Films with (10-11) faces, calculated density of states near the Fermi level, work function and surface energy

Listed: density of states near the Fermi level, work function and surface energy of 8 films with (10-11) faces. All values were calculated with PBEsol in the unnamed code.

<table>
<tr><th>crystal</th><th>crystal structure</th><th>film</th><th>DOS within 0.2 eV of the Fermi level (states/eV per atom)</th><th>work function (eV)</th><th>surface energy (J/m²)</th></tr>
<tr><td>Pt4Os(10-11)</td><td>R-3m</td><td>9.5 Å</td><td>1.3</td><td>5.574</td><td>2.4</td></tr>
<tr><td>CrB2(10-11)</td><td>P6/mmm</td><td>7.7 Å</td><td>0.6</td><td>5.132</td><td>1.6</td></tr>
<tr><td>VB2(10-11)</td><td>P6/mmm</td><td>3.9 Å</td><td>0.3</td><td>4.894</td><td>2.8</td></tr>
<tr><td>GeSb2Te4(10-11)</td><td>R-3m</td><td>3.8 Å</td><td>0.5</td><td>4.889</td><td>0.4</td></tr>
<tr><td>Co2Ni2Cu(10-11)</td><td>R-3m</td><td>8.5 Å</td><td>1.2</td><td>4.723</td><td>2.7</td></tr>
<tr><td>NbB2(10-11)</td><td>P6/mmm</td><td>16.6 Å</td><td>0.3</td><td>4.470</td><td>2.1</td></tr>
<tr><td>Sn4As3(10-11)</td><td>R-3m</td><td>7.0 Å</td><td>0.3</td><td>4.386</td><td>0.6</td></tr>
<tr><td>HfB2(10-11)</td><td>P6/mmm</td><td>6.4 Å</td><td>0.3</td><td>4.204</td><td>3.3</td></tr>
</table>

Where the density of states near the Fermi level is higher, the work function is mostly larger too. An exception is Co2Ni2Cu(10-11): its density of states near the Fermi level is higher than that of VB2(10-11) (1.2 states/eV per atom against 0.3 states/eV per atom), yet its work function is smaller (4.723 eV against 4.894 eV). The largest work function in the table is found for Pt4Os(10-11) (5.574 eV), the smallest for HfB2(10-11) (4.204 eV).